Included here are 15 point defects in crystals that contain magnesium, each with its change in volume per atom, distance to the site's neighbours and density of states near the Fermi level. The calculations were carried out in the unnamed plane-wave code at the r2SCAN level.

```
crystal,crystal structure,defect,change in volume (%),mean distance to neighbours (Å),DOS within 0.4 eV of the Fermi level (states/eV per atom)
YMgAg,P-62m,"Zr-doped, cell of 27 atoms",-1.62,3.20,0.80
YMgCu,P-62m,16.7% Lu,-1.01,3.14,0.76
Mg3Sc2Ru,P4/mmm,"Cd-doped, cell of 54 atoms",-0.38,3.12,0.42
Mg6CuSb,Amm2,8.33% In,-0.02,3.12,0.31
LiMg7,P-6m2,"Zn-doped, +0.5% biaxial strain in the (0001) plane, cell of 24 atoms",-1.11,3.10,0.34
Mg2AgPd,Cmmm,"Hg-doped, +1.2% biaxial strain in the (110) plane, cell of 32 atoms",0.42,3.08,0.32
Mg4CdTe4Se,R-3m,6.25% Sb,1.26,3.04,0.09
CaYMg4,F-43m,"Cd-doped, cell of 24 atoms",-1.05,3.01,0.69
BaMgAgGe2,I-4m2,"As-doped, cell of 25 atoms",0.10,2.78,0.24
CaMgSi2Ge2,R3m,"Bi-doped, cell of 24 atoms",3.70,2.73,0.25
Mg2Pd3Si,R-3m,"Bi-doped, cell of 24 atoms",4.91,2.70,0.27
MgPt5P,P4/mmm,"Sb-doped, cell of 28 atoms",3.14,2.58,0.40
MgRh6As4,P-6m2,"Pt-doped, cell of 33 atoms",0.60,2.57,0.44
MgB2,P6/mmm,"Sn-doped, cell of 72 atoms",0.64,2.53,0.21
MgCu2O3,Pmmn,16.7% C,-0.60,2.09,0.33
```

- As a rule, though not without exception, a larger change in volume per atom is accompanied by a lower density of states near the Fermi level in this set.
- The trend does not hold for Sb-doped MgPt5P and As-doped BaMgAgGe2. Although Sb-doped MgPt5P has the larger change in volume per atom of the two (3.14 % versus 0.10 %), its density of states near the Fermi level of 0.40 states/eV per atom is higher than that of As-doped BaMgAgGe2 (0.24 states/eV per atom).
- Likewise, Pt-doped MgRh6As4 has a larger change in volume per atom than MgCu2O3 with 16.7% C (0.60 % versus −0.60 %), whilst its density of states near the Fermi level is higher (0.44 states/eV per atom versus 0.33 states/eV per atom).
- Averaged over the 3 entries that contain yttrium, the change in volume per atom is −1.23 %, compared with 1.05 % for the rest.
- Bi-doped Mg2Pd3Si has the largest change in volume per atom of all entries, at 4.91 %. At the other end is Zr-doped YMgAg, with −1.62 %.